We calculated the density, density of states near the Fermi level and volume per atom of 9 crystals that contain tin with r2SCAN in the unnamed plane-wave code. The table reports the results.

| crystal | density (g/cm³) | DOS within 0.2 eV of the Fermi level (states/eV per atom) | volume per atom (Å³) |
|---|---|---|---|
| Si3Sn (Cm) | 4.2 | 0.4 | 19.957 |
| SiGe5Sn4 (Imm2) | 5.3 | 0.1 | 27.258 |
| BaSn (Cmcm) | 5.3 | 0.3 | 39.957 |
| NiPdSn4 (P4/mmm) | 8.3 | 0.4 | 21.392 |
| LiPd2Sn (Heusler) | 9.0 | 0.4 | 15.590 |
| Cu5AgSn2 (Pmm2) | 9.2 | 0.2 | 14.913 |
| Cu4AgSn (F-43m) | 9.4 | 0.4 | 14.160 |
| Ni3Sn (Fm-3m) | 9.7 | 0.7 | 12.601 |
| CuAuPdSn2 (P3m1) | 10.5 | 0.3 | 19.031 |

On the whole, the crystals with the higher density are those with the smaller volume per atom. Compare CuAuPdSn2 with Cu5AgSn2. The density is 10.5 g/cm³ for CuAuPdSn2 and 9.2 g/cm³ for Cu5AgSn2. The volume per atom, however, is 19.031 Å³ for CuAuPdSn2 and 14.913 Å³ for Cu5AgSn2, so it is larger for CuAuPdSn2. Density is mean atomic mass over volume per atom. In CuAuPdSn2 the volume per atom is larger than in Cu5AgSn2. The mean atomic mass of CuAuPdSn2, at 120.87 u, exceeds that of Cu5AgSn2, at 82.88 u, by a greater factor. Hence CuAuPdSn2 is the denser of the two. At 39.957 Å³, the volume per atom of BaSn is the largest in the table. At the other end stands Ni3Sn, with 12.601 Å³.